Here are 9 point defects in crystals that contain niobium, each with its maximum shift of a host atom and outward shift of the neighbours as calculated with MACE-MPA-0 in MACE 0.3.16.

\begin{tabular}{lrrrr}
\hline
crystal & crystal structure & defect & max. shift of a host atom (Å) & mean outward shift of neighbours (Å) \\
\hline
TaNbO5 & Pmm2 & Nb vacancy, cell of 27 atoms & 1.2 & -0.11 \\
Li2NbSbO6 & R3 & Nb vacancy, cell of 39 atoms & 0.3 & 0.17 \\
LuNbO4 & P2/c & Nb vacancy, cell of 23 atoms & 0.3 & 0.23 \\
HfNbC2 & R-3m & C vacancy, cell of 27 atoms & 0.1 & 0.09 \\
Nb15In & Pm-3m & Nb vacancy (site 4 of 4), cell of 31 atoms & 0.1 & -0.02 \\
Ta3NbSiC3 & Immm & C vacancy (next to 2 Nb and 4 Ta), cell of 31 atoms & 0.1 & 0.05 \\
TaNb2C3 & P2/m & C vacancy (site 3 of 4), cell of 23 atoms & 0.1 & 0.05 \\
NbN & NiAs type & N vacancy, cell of 35 atoms & 0.0 & -0.02 \\
NbAl3 & I4/mmm & Nb-on-Al antisite (site 2 of 2), cell of 36 atoms & 0.0 & 0.01 \\
\hline
\end{tabular}

The range of outward shift of the neighbours runs from -0.11 Å for the Nb vacancy in TaNbO5 up to 0.23 Å for the Nb vacancy in LuNbO4. Knowing the maximum shift of a host atom of a crystal in this table says little about its outward shift of the neighbours.